For 12 point defects in crystals that contain titanium, the maximum gap near the Fermi level, distance to the site's neighbours, change in volume per atom and maximum atomic spin moment were calculated with PBEsol. The program used was VASP. The table below shows the results.

| crystal | crystal structure | defect | max. gap near the Fermi level (eV) | mean distance to neighbours (Å) | change in volume (%) | max. spin moment of an atom (μB) |
|---|---|---|---|---|---|---|
| Li4TiO4 | Cmcm | In-doped, cell of 36 atoms | 4.1 | 2.040 | 2.12 | 0.188 |
| TiSiO4 | F-43m | In-doped, cell of 24 atoms | 3.8 | 1.979 | 4.15 | 0.103 |
| MgTiO3 | R-3 | 25% Nb | 3.4 | 2.019 | 1.99 | 0.391 |
| ZrHf2TiO8 | P-42m | Y-doped, cell of 24 atoms | 3.4 | 2.325 | 3.28 | 0.082 |
| TiO2 | P6_222 | 5.56% Br | 3.4 | 2.481 | 2.01 | 0.255 |
| HfTi3O8 | P2 | Nb-doped, cell of 24 atoms | 2.9 | 2.009 | 1.75 | 0.247 |
| Zr2HfTiO8 | C222 | 12.5% N | 1.8 | 2.115 | 1.48 | 0.475 |
| KLaTi2O6 | P4/mmm | 4.17% N | 1.4 | 1.923 | 0.57 | 0.419 |
| Rb2TiCu2S4 | P4_2/mcm | 6.25% P | 1.2 | 2.290 | 0.32 | 0.176 |
| PbTiO3 | P4mm | 16.7% In | 1.0 | 2.564 | 1.02 | 0.394 |
| TiSi3O8 | Immm | N-doped, cell of 36 atoms | 0.7 | 1.857 | 0.69 | 0.515 |
| TiGeO4 | Cmmm | 25% N | 0.3 | 1.976 | 3.99 | 0.563 |

In general, the maximum gap near the Fermi level is smaller where the maximum atomic spin moment is larger, although there are exceptions. Compare MgTiO3 with 25% Nb and Rb2TiCu2S4 with 6.25% P. MgTiO3 with 25% Nb has the larger maximum atomic spin moment, 0.391 μB against 0.176 μB. Its maximum gap near the Fermi level, however, is larger: 3.4 eV against 1.2 eV.

Likewise, In-doped Li4TiO4 does not follow the tendency when set against Y-doped ZrHf2TiO8. With 0.188 μB, In-doped Li4TiO4 has the larger maximum atomic spin moment, while Y-doped ZrHf2TiO8 has 0.082 μB. The maximum gap near the Fermi level of In-doped Li4TiO4, however, is larger: 4.1 eV, where Y-doped ZrHf2TiO8 has 3.4 eV. TiGeO4 with 25% N has the largest maximum atomic spin moment, 0.563 μB. Y-doped ZrHf2TiO8 has the smallest, 0.082 μB.